I've put the surface energy and mean nearest-neighbour distance of 14 films that contain germanium into the table below. The figures come from MACE-MPA-0 calculations run in MACE.

| crystal | crystal structure | film | surface energy (J/m²) | mean nearest-neighbour distance (Å) |
|---|---|---|---|---|
| Cu2GeSe3(010) | Imm2 | 5.8 Å | 0.27 | 2.3726 |
| Ge3C(11-20) | P-6m2 | 5.4 Å | 0.37 | 2.0987 |
| GePb(110) | zinc blende | 11.4 Å | 0.41 | 2.7578 |
| SiGe2Pb(11-20) | P3m1 | 6.3 Å | 0.60 | 2.4847 |
| CdGeN2(11-20) | P3m1 | 9.8 Å | 0.61 | 1.9354 |
| NaAlGe(100) | P4/nmm | 8.4 Å | 0.62 | 2.7414 |
| Si2Ge3Pb(010) | Imm2 | 6.1 Å | 0.82 | 2.4482 |
| RbRu2Ge2(010) | Fddd | 8.0 Å | 1.05 | 2.5982 |
| ScTaGe4(110) | F222 | 4.4 Å | 1.12 | 2.6886 |
| Co2SiGe(100) | P2_1 | 8.9 Å | 1.43 | 2.3328 |
| IrGe(010) | Pnma | 5.3 Å | 1.47 | 2.4194 |
| Si3GeC2(100) | I-4m2 | 4.9 Å | 1.48 | 1.9521 |
| WMoSi2Ge2(010) | Amm2 | 9.3 Å | 1.58 | 2.5796 |
| TiNiGe(010) | Pnma | 3.7 Å | 1.82 | 2.3456 |

TiNiGe(010) has the highest surface energy in the table, at 1.82 J/m², and Cu2GeSe3(010) the lowest, at 0.27 J/m². The surface energy and the mean nearest-neighbour distance seem to vary quite independently of each other in these crystals. Averaged over the 3 crystals that contain lead, the surface energy is 0.61 J/m². For the others it is 1.07 J/m².